### Debye temperature, density of states near the Fermi level and Young's modulus in crystals that contain antimony

What follows is a table of Debye temperature, density of states near the Fermi level and Young's modulus for 6 crystals that contain antimony, all of it calculated with PBE in VASP.

| crystal | structure | elastic Debye temperature (K) | DOS within 0.2 eV of the Fermi level (states/eV per atom) | Young's modulus (GPa) |
|---|---|---|---|---|
| In2SbAs | P-4m2 | 208 | 0.422 | 55.35 |
| Ni2SbAs | P-6m2 | 297 | 0.558 | 109.47 |
| Al3SbPN | P3m1 | 322 | 0.289 | 63.62 |
| AlBSb2 | R3m | 328 | 0.047 | 98.25 |
| Ni3Sb | Cu3Au type | 363 | 0.923 | 165.59 |
| AlB3SbP3 | Amm2 | 528 | 0.166 | 146.14 |

The Debye temperature and the Young's modulus largely move in step: the higher the one, the higher the other, as a rule. Al3SbPN and Ni2SbAs break the pattern. With 322 K, Al3SbPN has the higher Debye temperature (against 297 K for Ni2SbAs), while its Young's modulus of 63.62 GPa is lower than the 109.47 GPa of Ni2SbAs. Of all the crystals in the table, Ni3Sb has the highest Young's modulus, 165.59 GPa. The lowest Young's modulus, 55.35 GPa, belongs to In2SbAs.